# Calculated density of states near the Fermi level, distance to the site's neighbours and change in volume per atom of point defects in crystals that contain silicon

Listed here are 14 point defects in crystals that contain silicon with their density of states near the Fermi level, distance to the site's neighbours and change in volume per atom, all calculated with LDA using CP2K.

```
crystal      crystal structure                      defect  DOS within 0.4 eV of the Fermi level (states/eV per atom)  mean distance to neighbours (Å)  change in volume (%)
NaAlSi                  P4/nmm                      25% Mg                                                       0.23                           3.2214                  -3.3
Al2CoNi4Si3               Amm2                      25% Ag                                                       0.46                           3.0259                  13.8
CaSi2                     R-3m   Y-doped, cell of 36 atoms                                                       0.30                           3.0021                  -0.8
Ga4SiPb                    R3m                    6.25% Sn                                                       0.41                           2.9202                   1.8
Ti2SiGe                   C2/m                      25% As                                                       0.59                           2.8245                   2.2
NiSi                     P2_13                    12.5% Sn                                                       0.37                           2.5461                   5.7
SiP2                      Pa-3  Ge-doped, cell of 24 atoms                                                       0.15                           2.4576                   1.3
SiSn                        Cm                    6.25% Ga                                                       0.12                           2.4469                  -1.5
Si4GeC                    P3m1  Sb-doped, cell of 24 atoms                                                       0.13                           2.4218                   2.7
Si7C                      Amm2  Al-doped, cell of 32 atoms                                                       0.14                           2.3318                   0.4
Si5C3                       Pm  Bi-doped, cell of 32 atoms                                                       0.17                           2.2233                   2.4
Si2Ge5C                   P3m1                       5% In                                                       0.12                           2.1494                   1.3
Si2GeC                  P6_3mc                    6.25% Ga                                                       0.14                           2.1340                   0.7
Si8GeC7                     Pm                     7.14% B                                                       0.04                           1.9367                   1.4
```

The distances to the site's neighbours and densities of states near the Fermi level broadly rise together: crystals with a larger distance to the site's neighbours mostly show a higher density of states near the Fermi level. NaAlSi with 25% Mg is an exception: its distance to the site's neighbours is larger than that of Ti2SiGe with 25% As (3.2214 Å against 2.8245 Å), yet its density of states near the Fermi level is lower (0.23 states/eV per atom against 0.59 states/eV per atom). Another exception is found for SiSn with 6.25% Ga and Bi-doped Si5C3. Of the two, SiSn with 6.25% Ga has the larger distance to the site's neighbours, at 2.4469 Å against 2.2233 Å, but its density of states near the Fermi level (0.12 states/eV per atom) is lower than that of Bi-doped Si5C3 (0.17 states/eV per atom). The mean distance to the site's neighbours is 2.1995 Å for the 6 crystals that contain carbon and 2.8056 Å for the remainder.